Calculated ionisation energy and minimum direct gap of films that contain yttrium

Calculations with HSE06@PBE in GPAW 26.7.0 supply the ionisation energy and minimum direct gap of 17 films that contain yttrium, and these values make up the table below. The geometries were not optimized anew: they had been relaxed beforehand with PBEsol.

\begin{tabular}{lrrrr}
\hline
crystal & crystal structure & film & ionisation energy (eV) & minimum direct gap (eV) \\
\hline
YGa2InN4(010) & – & 12 Å, Y at the surface & 3.782 & 1.66 \\
YN(001) & rock salt & 9.7 Å & 3.894 & 1.36 \\
Y2AlInN4(11-20) & P3m1 & 7.2 Å & 4.546 & 2.23 \\
Y2O3(0001) & R-3c & 12.5 Å & 4.633 & 3.79 \\
LaYS3(11-20) & P3m1 & 9.0 Å & 5.447 & 3.48 \\
YAgTe2(100) & P-42\_1m & 3.5 Å & 5.466 & 1.96 \\
NaYSO(11-20) & P3m1 & 6.4 Å & 5.565 & 3.85 \\
Y2Al3Ga5N10(110) & – & 10 Å, Y at the surface & 5.590 & 1.76 \\
NaLiY2Se4(010) & C2/m & 4.1 Å & 6.094 & 3.82 \\
YHSe(11-20) & P-6m2 & 3.8 Å & 6.180 & 1.99 \\
YNbSN2(11-20) & P-6m2 & 3.6 Å & 6.720 & 2.54 \\
Y2HfSiO7(010) & Cm & 13.8 Å & 6.881 & 5.60 \\
YAlO3(11-20) & P3m1 & 9.9 Å & 7.181 & 5.05 \\
Y2Si2O7(010) & P2\_1/c & 16.2 Å & 7.877 & 5.97 \\
YNbO4(100) & P2\_1 & 10.2 Å & 7.980 & 4.66 \\
Y3Al3S2O7(11-20) & – & 8 Å, S at the surface & 8.228 & 4.53 \\
KYF4(11-20) & R-3m & 5.9 Å & 9.646 & 8.37 \\
\hline
\end{tabular}

The ionisation energy ranges from 3.782 eV for YGa2InN4(010) to 9.646 eV for KYF4(11-20). A larger minimum direct gap is generally accompanied by a higher ionisation energy in this table. The tendency does not hold in every case. Compare Y2O3(0001) and Y2Al3Ga5N10(110): the former has the larger minimum direct gap (3.79 eV against 1.76 eV), but its ionisation energy is lower (4.633 eV against 5.590 eV).